Calculated electron affinity and minimum direct gap for a set of films that contain tellurium

Listed below are 10 films that contain tellurium together with their electron affinity and minimum direct gap. These quantities were computed with HSE06@PBE, and the calculations were run in GPAW. The atomic positions and cell shapes were taken from earlier relaxations carried out with r2SCAN.

```json
[
  {"crystal": "Zn2TeS(11-20)", "crystal structure": "R3m", "film": "4.0 Å", "electron affinity (eV)": 2.793, "minimum direct gap (eV)": 3.6},
  {"crystal": "ZnCdTe2(11-20)", "crystal structure": "P3m1", "film": "4.4 Å", "electron affinity (eV)": 2.921, "minimum direct gap (eV)": 3.2},
  {"crystal": "ZnCd2Te3(100)", "crystal structure": "Imm2", "film": "4.5 Å", "electron affinity (eV)": 3.040, "minimum direct gap (eV)": 2.8},
  {"crystal": "Mg3ZnCd2Te6(010)", "crystal structure": "Cm", "film": "6.8 Å", "electron affinity (eV)": 3.247, "minimum direct gap (eV)": 2.6},
  {"crystal": "ZnCdHgTe3(100)", "crystal structure": "Imm2", "film": "4.5 Å", "electron affinity (eV)": 3.263, "minimum direct gap (eV)": 2.3},
  {"crystal": "ZnBeHgTe3(010)", "crystal structure": "Cm", "film": "8.5 Å", "electron affinity (eV)": 3.267, "minimum direct gap (eV)": 2.3},
  {"crystal": "Zn3Te2Se(11-20)", "crystal structure": "P3m1", "film": "8.5 Å", "electron affinity (eV)": 3.312, "minimum direct gap (eV)": 2.6},
  {"crystal": "Zn2HgTe3(11-20)", "crystal structure": "P3m1", "film": "8.8 Å", "electron affinity (eV)": 3.606, "minimum direct gap (eV)": 2.0},
  {"crystal": "SnPb2Te2Se(11-20)", "crystal structure": "P-3m1", "film": "8.9 Å", "electron affinity (eV)": 3.645, "minimum direct gap (eV)": 1.3},
  {"crystal": "Cd4TeSeS2(010)", "crystal structure": "Cm", "film": "6.4 Å", "electron affinity (eV)": 3.763, "minimum direct gap (eV)": 2.5}
]
```

The electron affinity ranges from 2.793 eV for Zn2TeS(11-20) to 3.763 eV for Cd4TeSeS2(010). As a rule, though with some deviations, the crystals whose minimum direct gap is larger are those whose electron affinity is smaller. One deviation concerns Zn3Te2Se(11-20) and ZnCdHgTe3(100). The minimum direct gap is larger for Zn3Te2Se(11-20), at 2.6 eV against 2.3 eV, but the electron affinity of Zn3Te2Se(11-20), 3.312 eV, is larger than that of ZnCdHgTe3(100), 3.263 eV. In the comparison of Cd4TeSeS2(010) with Zn2HgTe3(11-20), the expected relation is again not observed: Cd4TeSeS2(010) shows the larger minimum direct gap (2.5 eV versus 2.0 eV), and yet its electron affinity of 3.763 eV is larger than the value of 3.606 eV for Zn2HgTe3(11-20). Taken as a group, the 3 crystals that contain selenium reach a mean electron affinity of 3.573 eV. The mean for the rest of the table is 3.162 eV.